# Computed volume per atom and density for crystals that contain cadmium

Below are calculated values for 14 crystals that contain cadmium. The table gives the volume per atom and density, computed with LDA in VASP.

| crystal | structure | volume per atom (Å³) | density (g/cm³) |
|---|---|---|---|
| CdCoO2 | P4/nmm | 10.90 | 7.747 |
| Ta3Cd2 | P4/mbm | 18.26 | 13.966 |
| Zn3Cd2Te4Se | Imm2 | 28.26 | 5.937 |
| MgCd4Te2S3 | I4mm | 22.19 | 6.176 |
| Mg2Cd2SeS3 | Pmm2 | 23.77 | 3.917 |
| NaCd4P3 | R-3m | 21.36 | 5.496 |
| Cd2SbBr | P3m1 | 32.63 | 5.427 |
| CdH2O2 | Cm | 9.37 | 5.191 |
| Zn2Cd2TeSe3 | R3m | 25.86 | 5.780 |
| ZnCdF4 | Cmmm | 12.84 | 5.472 |
| MgAlGa3CdO8 | R3m | 10.47 | 5.673 |
| ZnCd5O6 | P-3m1 | 12.06 | 8.300 |
| Al4Cd2Se7S | R3m | 21.67 | 5.022 |
| CdHg2Se3 | C222 | 27.90 | 7.446 |

At the top of the range in density is Ta3Cd2, with 13.966 g/cm³. At the bottom is Mg2Cd2SeS3, with 3.917 g/cm³. The volume per atom does not follow the density in any clear way here. The density follows from the mean atomic mass over the volume per atom. For mass in u and volume in Å³, the factor 1.6605 converts the result to g/cm³.